**Table of volume per atom and density for crystals that contain tantalum**

The volume per atom and density given here for 18 crystals that contain tantalum were calculated, with PBE as the method and the unnamed code as the code. Unlike the other columns, the mean atomic mass is simply worked out from the formula.

| crystal | volume per atom (Å³) | density (g/cm³) | mean atomic mass (u) |
|---|---|---|---|
| Ta4O (P4/mmm) | 15.67 | 15.7 | 148 |
| TaN (rock salt) | 10.77 | 15.0 | 97 |
| Ta4H3 (I-43d) | 11.49 | 15.0 | 104 |
| LiTa3 (Cu3Au type) | 17.23 | 13.2 | 137 |
| Hf2TaN3 (P6/mmm) | 12.97 | 12.4 | 97 |
| TaF (rock salt) | 13.84 | 12.0 | 100 |
| Ta3BN3 (I4mm) | 11.79 | 12.0 | 85 |
| TaTe (rock salt) | 23.14 | 11.1 | 154 |
| Hf2TaN4 (Cmmm) | 12.78 | 11.0 | 85 |
| Ta2Bi2O (I4/mmm) | 25.46 | 10.4 | 159 |
| SrTa2O2 (P6/mmm) | 17.50 | 9.1 | 96 |
| Ta3Au2AsO13 (P-6) | 12.98 | 8.2 | 64 |
| Zr3TaZn (Pm-3m) | 23.59 | 7.3 | 104 |
| GdTaO2 (P4/mmm) | 25.39 | 6.1 | 93 |
| TaSiO4 (P6/mmm) | 14.08 | 5.4 | 46 |
| TaF4 (Pbam) | 17.35 | 4.9 | 51 |
| TaBr4 (P6/mmm) | 36.84 | 4.5 | 100 |
| Cs3Ta (Cu3Au type) | 53.77 | 4.5 | 145 |

As a rule, the volume per atom tends to be smaller where the density is higher. An example that does not fit is Ta4O, whose density (15.7 g/cm³) is higher than that of Ta3BN3 (12.0 g/cm³), although its volume per atom (15.67 Å³) is larger than that of Ta3BN3 (11.79 Å³). The higher density of Ta4O comes from its heavier atoms. The mean atomic mass is 148 u for Ta4O and 85 u for Ta3BN3, and this outweighs the larger volume per atom of Ta4O, because density is mean atomic mass divided by volume per atom. Comparing LiTa3 with Hf2TaN4 gives another case of this kind. The density is higher for LiTa3, 13.2 g/cm³ against 11.0 g/cm³ for Hf2TaN4, but the volume per atom of LiTa3, at 17.23 Å³, is larger than the 12.78 Å³ found for Hf2TaN4. Comparing LiTa3 with Hf2TaN4, the larger volume per atom belongs to LiTa3, but so does the heavier mean atomic mass (137 u against 85 u). Density is mean atomic mass over volume per atom, and here the mass wins, so LiTa3 is the denser of the two. Splitting the table helps here: 4 crystals contain nitrogen, with a mean density of 12.6 g/cm³, while the other crystals average 9.1 g/cm³.